**On the ionisation energy and electron affinity of films that contain arsenic**

For 7 films that contain arsenic, the table gives the ionisation energy and electron affinity as calculated with SCAN in VASP 6.6.1. The geometries come from an earlier relaxation with PBE.

| crystal | crystal structure | film | ionisation energy (eV) | electron affinity (eV) |
|---|---|---|---|---|
| LiBeAs(100) | P4/nmm | 9.4 Å | 4.4 | 3.05 |
| AlInAs2(11-20) | R3m | 8.4 Å | 5.4 | 3.92 |
| In6BiSb2AsP2(100) | – | 9 Å, Bi at the surface | 4.4 | 4.04 |
| GaInAsP(11-20) | R3m | 10.3 Å | 5.2 | 4.07 |
| Al2InAs3(010) | Imm2 | 18.7 Å | 5.3 | 4.25 |
| Al2BAs3(11-20) | P3m1 | 7.7 Å | 5.4 | 4.32 |
| Al2AsP(11-20) | R3m | 6.0 Å | 5.7 | 5.12 |

Crystals with a larger electron affinity tend to have a higher ionisation energy as well, though not without exception. The tendency does not hold for GaInAsP(11-20) and AlInAs2(11-20). Although GaInAsP(11-20) has a larger electron affinity (4.07 eV, compared with 3.92 eV), its ionisation energy is lower: 5.2 eV against 5.4 eV. Taking the 4 crystals that contain aluminium as a group, their mean electron affinity is 4.40 eV, against 3.72 eV for all others. With 5.12 eV, Al2AsP(11-20) has the largest electron affinity of all, while the electron affinity of LiBeAs(100), 3.05 eV, is the smallest in the table.